Crystals of space group P3m1 that contain carbon: bulk modulus, mean nearest-neighbour distance, elastic constant C33 and density

We calculate the bulk modulus, mean nearest-neighbour distance, elastic constant C33 and density of 13 crystals of space group P3m1 that contain carbon with GFN1-xTB, using tblite, and collect the results below.

```
crystal     bulk modulus (GPa)  mean nearest-neighbour distance (Å)  C33 (GPa)  density (g/cm³)
Si2SnC5                 210.66                                 1.73        477              4.6
Si4SnC5                 199.37                                 1.93        422              4.2
Si5PbC6                 183.80                                 1.94        401              4.8
TaSi5C6                 187.77                                 1.94        390              4.6
TaSi4C5                 183.88                                 1.94        377              5.0
HfTi5CN5                224.83                                 2.09        372              7.3
TaSi3C4                 178.81                                 1.94        369              5.5
TiSi4C5                 192.25                                 1.92        355              3.2
HfSi3C4                 162.28                                 1.96        323              5.1
HfV5CN5                 183.36                                 2.02        278              8.1
Ge4SnC3                 107.49                                 1.98        242              5.8
Si5Ge3PbC3              104.22                                 2.12        219              4.7
Si4GeSnC2                97.70                                 2.09        190              3.9
```

- The bulk modulus and the elastic constant C33 mostly increase together across the table.
- One exception is HfTi5CN5 compared with Si5PbC6. Its bulk modulus is higher (224.83 GPa against 183.80 GPa), while its elastic constant C33 is lower (372 GPa against 401 GPa).
- For the 3 crystals that contain germanium, the bulk modulus averages 103.14 GPa. The rest average 190.70 GPa.
- HfTi5CN5 has the highest bulk modulus in the table, at 224.83 GPa, and Si4GeSnC2 the lowest, at 97.70 GPa.
- Si5PbC6 and HfV5CN5 have nearly the same bulk modulus, 183.80 GPa and 183.36 GPa, but clearly different elastic constants C33, 401 GPa and 278 GPa.

The calculations say nothing about whether each of these crystals can be made. Some of them exist only on paper.